I used UPET 0.3.1 with PET-OMat-S to calculate the volume per atom and density for 13 crystals that contain lanthanum. The table gives the values I obtained. The mean atomic mass follows from the formula of each crystal and was not obtained from the calculations.

| crystal | structure | volume per atom (Å³) | density (g/cm³) | mean atomic mass (u) |
|---|---|---|---|---|
| LaPd5 | P6/mmm | 18.814 | 9.87 | 112 |
| La3Fe4Ru4B6 | Fmm2 | 13.198 | 8.21 | 65 |
| LaCu5 | P6/mmm | 15.877 | 7.96 | 76 |
| La2TiBiO6 | P4/mmm | 15.155 | 6.91 | 63 |
| La2Ga8Co | P4/mmm | 20.227 | 6.68 | 81 |
| Li2LaPb | Heusler | 22.674 | 6.59 | 90 |
| LaGaAs | I-4m2 | 24.214 | 6.48 | 95 |
| LaFe2SbO6 | R3 | 12.747 | 6.10 | 47 |
| La4MnFe3Si4 | I-42m | 20.448 | 6.03 | 74 |
| LaTiFe4Si4 | C2/m | 14.576 | 5.95 | 52 |
| LaScAl2O6 | P4/mmm | 10.379 | 5.34 | 33 |
| LaY2 | P-6m2 | 34.403 | 5.10 | 106 |
| LaSc7 | P-6m2 | 26.095 | 3.61 | 57 |

When I compared the volume per atom with the mean atomic mass, a larger volume per atom was most of the time linked to a higher mean atomic mass. An example that breaks the pattern is LaSc7 compared with LaPd5. Its volume per atom (26.095 Å³) is larger than that of LaPd5 (18.814 Å³), and still its mean atomic mass (57 u) is lower than the 112 u of LaPd5. I split the table into the 3 crystals that contain oxygen and the rest. The first group has a mean volume per atom of 12.760 Å³, the second one of 21.053 Å³.

Whether all of these crystals can be made is not something calculations of this kind can show, and some are known only on paper.